The table below gives the maximum atomic spin moment and maximum gap near the Fermi level of 13 point defects in crystals that contain oxygen, calculated with PBEsol in Quantum ESPRESSO 7.5.

```
crystal     crystal structure                                                                 defect  max. spin moment of an atom (μB)  max. gap near the Fermi level (eV)
Si3GeO8                   P-4                                             Ga-doped, cell of 24 atoms                             0.337                                4.25
BaO2                     Immm  Ba vacancy, −1.6% biaxial strain in the (100) plane, cell of 23 atoms                             0.133                                2.23
BaTiO3                   P4mm                                           Ti vacancy, cell of 39 atoms                             0.458                                2.18
BaSrTi2O6                P4mm                                             Fe-doped, cell of 40 atoms                             1.510                                0.49
Li3Al2GaO6               C2/m                                             Hg-doped, cell of 36 atoms                             0.233                                2.82
TiMnO3                    R3c                                           Mn vacancy, cell of 39 atoms                             3.756                                0.21
Al2O3                    C2/m                                                                16.7% N                             0.535                                2.48
ZrSiO4                   Imm2                      12.5% Sb, −1.5% biaxial strain in the (110) plane                             0.191                                2.80
MgZnSiO4                   Cm                                             Ga-doped, cell of 28 atoms                             0.365                                2.22
CaMg4O5                  R-3m                                                                6.67% P                             0.354                                2.53
AlGaO3                     Cm                                                                8.33% N                             0.574                                2.15
WO3                    P4/ncc                                                                8.33% N                             0.399                                0.38
MnGeO3                    R-3                                             Au-doped, cell of 40 atoms                             3.929                                0.86
```

Crystals with a larger maximum gap near the Fermi level tend to have a smaller maximum atomic spin moment. The trend does not hold for Ga-doped Si3GeO8 and the Ba vacancy in BaO2. Although Ga-doped Si3GeO8 has a larger maximum gap near the Fermi level (4.25 eV versus 2.23 eV), its maximum atomic spin moment is larger, at 0.337 μB compared with 0.133 μB. AlGaO3 with 8.33% N and WO3 with 8.33% N also run against the tendency: AlGaO3 with 8.33% N has the larger maximum gap near the Fermi level (2.15 eV against 0.38 eV), yet its maximum atomic spin moment is larger (0.574 μB against 0.399 μB). The largest maximum atomic spin moment in the table belongs to Au-doped MnGeO3, at 3.929 μB, and the smallest to the Ba vacancy in BaO2, at 0.133 μB.